Crystals that contain phosphorus: volume per atom and band gap

The following table contains volume per atom and band gap for 10 crystals that contain phosphorus. The values were calculated with ABINIT 10.8.3 at the WC level. Mean atomic masses are obtained from the formulas alone and were not calculated. It is usual for band gaps from WC to fall below the measured ones.

| crystal | structure | volume per atom (Å³) | band gap (eV) | mean atomic mass (u) |
|---|---|---|---|---|
| TaP | rock salt | 15.86 | 0.00 | 106 |
| TaP | I4_1md | 15.55 | 0.00 | 106 |
| TaNbP2 | Imm2 | 15.61 | 0.00 | 84 |
| GaAlP2 | P-4m2 | 20.34 | 1.47 | 40 |
| Al3BP4 | P-43m | 18.01 | 0.99 | 27 |
| AlBP2 | P-4m2 | 15.72 | 0.53 | 25 |
| AlB3P4 | P-43m | 13.70 | 0.84 | 23 |
| BP | zinc blende | 11.57 | 1.15 | 21 |
| MgBe2P2 | P-3m1 | 14.12 | 0.62 | 21 |
| B6P | R-3m | 8.67 | 2.41 | 14 |

The volume per atom is mostly larger where the mean atomic mass is higher. An exception is formed by TaP (I4_1md) and Al3BP4: the mean atomic mass of TaP (I4_1md) (106 u) is higher than that of Al3BP4 (27 u), yet its volume per atom (15.55 Å³) is smaller than that of Al3BP4 (18.01 Å³). Among the crystals listed, GaAlP2 has the largest volume per atom, at 20.34 Å³, and B6P the smallest, at 8.67 Å³.